Computed values for crystals that contain aluminium: transverse speed of sound and volume per atom

For 7 crystals that contain aluminium we have calculated the transverse speed of sound and volume per atom with r2SCAN, using the unnamed plane-wave code, and the results are collected in the following table.

```json
[
  {"crystal": "Sc3AlN4", "structure": "C2/m", "transverse speed of sound (km/s)": 6.1, "volume per atom (Å³)": 10.6},
  {"crystal": "Al2SiO5", "structure": "Cmcm", "transverse speed of sound (km/s)": 5.9, "volume per atom (Å³)": 9.2},
  {"crystal": "Al6Ru", "structure": "R-3", "transverse speed of sound (km/s)": 4.3, "volume per atom (Å³)": 14.8},
  {"crystal": "Al2RhOs", "structure": "Heusler", "transverse speed of sound (km/s)": 3.6, "volume per atom (Å³)": 13.3},
  {"crystal": "Ti2Al2RhIrRu2", "structure": "I4mm", "transverse speed of sound (km/s)": 3.5, "volume per atom (Å³)": 13.9},
  {"crystal": "AlB2Sb3", "structure": "C222_1", "transverse speed of sound (km/s)": 3.3, "volume per atom (Å³)": 21.6},
  {"crystal": "AlW3", "structure": "Pm-3n", "transverse speed of sound (km/s)": 3.2, "volume per atom (Å³)": 15.4}
]
```

The transverse speed of sound tends to run against the volume per atom. Crystals whose volume per atom is larger mostly show a lower transverse speed of sound, though not in every case. One departure from the rule is found in Sc3AlN4, whose volume per atom of 10.6 Å³ is larger than the 9.2 Å³ of Al2SiO5, while its transverse speed of sound of 6.1 km/s is higher than the 5.9 km/s of Al2SiO5. The volume per atom spans a range from 9.2 Å³ for Al2SiO5 up to 21.6 Å³ for AlB2Sb3.